For each of 10 point defects in crystals that contain aluminium, the workflow calculated the change in volume per atom and distance to the site's neighbours with PBEsol, using VASP 6.6.1. The results are collected in the following table.

| crystal | crystal structure | defect | change in volume (%) | mean distance to neighbours (Å) |
|---|---|---|---|---|
| NbAl5 | R-3c | W-doped, cell of 36 atoms | −1.0 | 2.7994 |
| InAlN2 | P3m1 | Ge-doped, cell of 36 atoms | 1.0 | 1.9444 |
| LiAl2AgPd4 | R-3m | 25% Cd | 2.9 | 2.8761 |
| AlRu | P4/mmm | Ir-doped, +3% biaxial strain in the (001) plane, cell of 32 atoms | 0.1 | 2.7847 |
| AlGaAsP | P3m1 | S-doped, cell of 36 atoms | −0.5 | 2.4389 |
| Al6Co | I4/mmm | Cu-doped, cell of 35 atoms | 0.7 | 2.5102 |
| AlInBN3 | Cm | 16.7% Si | 15.4 | 2.4717 |
| Ta2AlC | P6_3/mmc | Zn-doped, cell of 32 atoms | −0.1 | 2.9526 |
| Al3Cu2Ru | Pmma | Pb-doped, cell of 24 atoms | 3.6 | 2.8445 |
| Al5Sb2P3 | I-4m2 | 10% Zn | −0.6 | 2.3963 |

Among all entries, Zn-doped Ta2AlC shows the largest distance to the site's neighbours and Ge-doped InAlN2 the smallest distance to the site's neighbours, with values of 2.9526 Å and 1.9444 Å respectively. No clear connection between the change in volume per atom and the distance to the site's neighbours can be seen in these results.